## Mean nearest-neighbour distance and minimum optical phonon frequency across crystals that contain indium

The numbers in this table are calculated, not measured: mean nearest-neighbour distance and minimum optical phonon frequency for 10 crystals that contain indium, from SevenNet-l3i5+D3(BJ) runs in SevenNet 0.13.0.

```
crystal   structure  mean nearest-neighbour distance (Å)  min. optical phonon at Γ (cm⁻¹)
ScInTe3          Cm                                2.887                               27
NaInBr4        P3m1                                2.863                               40
InAlSb2       P-4m2                                2.712                               44
In6Se5S          Cm                                2.660                               31
Ga3InTe4       P3m1                                2.624                               18
InS           P-6m2                                2.528                               18
GaInS2          R3m                                2.435                               45
ScInO3           Cm                                2.065                               55
GaInO3          R-3                                1.998                              131
InCuO2         R-3m                                1.927                              120
```

Among the crystals, 3 contain oxygen. Their mean minimum optical phonon frequency is 102 cm⁻¹, against 32 cm⁻¹ for the remaining ones. Mean nearest-neighbour distance and minimum optical phonon frequency tend to move in opposite directions here: where the mean nearest-neighbour distance is larger, the minimum optical phonon frequency is mostly lower.

NaInBr4 and InS don't fit this. The mean nearest-neighbour distance of NaInBr4 is larger (2.863 Å vs. 2.528 Å), but its minimum optical phonon frequency of 40 cm⁻¹ is higher than the 18 cm⁻¹ of InS. InAlSb2 and Ga3InTe4 are another exception: InAlSb2 has the larger mean nearest-neighbour distance (2.712 Å against 2.624 Å), yet its minimum optical phonon frequency is higher than that of Ga3InTe4 (44 cm⁻¹ against 18 cm⁻¹).